For 8 crystals of space group P4mm we calculated the density, formation energy, density of states near the Fermi level and mean nearest-neighbour distance with LDA, using SIESTA. The results are collected in the table below.

```
crystal    density (g/cm³)  formation energy (eV/atom)  DOS within 0.2 eV of the Fermi level (states/eV per atom)  mean nearest-neighbour distance (Å)
GaInO2                 6.2                     -1.3501                                                      0.441                                2.044
Al3NiPtRu              9.4                     -0.8457                                                      0.294                                2.522
Al3NiCuIr              8.9                     -0.6712                                                      0.217                                2.500
CdCoIrSi              12.3                     -0.3454                                                      0.539                                2.470
Li2PbAsP               5.3                     -0.1145                                                      0.387                                2.581
AlCoCuW               11.3                      0.0055                                                      0.570                                2.436
Al2BiSb                6.1                      0.0622                                                      0.193                                2.788
Cu2PbAsP               7.4                      0.1662                                                      0.325                                2.480
```

Broadly speaking, the density of states near the Fermi level and the mean nearest-neighbour distance move in opposite directions: where the former is higher, the latter is usually smaller. This tendency is not without exceptions. Li2PbAsP has a higher density of states near the Fermi level than Al3NiCuIr (0.387 states/eV per atom against 0.217 states/eV per atom), yet its mean nearest-neighbour distance is larger (2.581 Å against 2.500 Å). Al2BiSb shows the largest mean nearest-neighbour distance (2.788 Å) and GaInO2 the smallest (2.044 Å).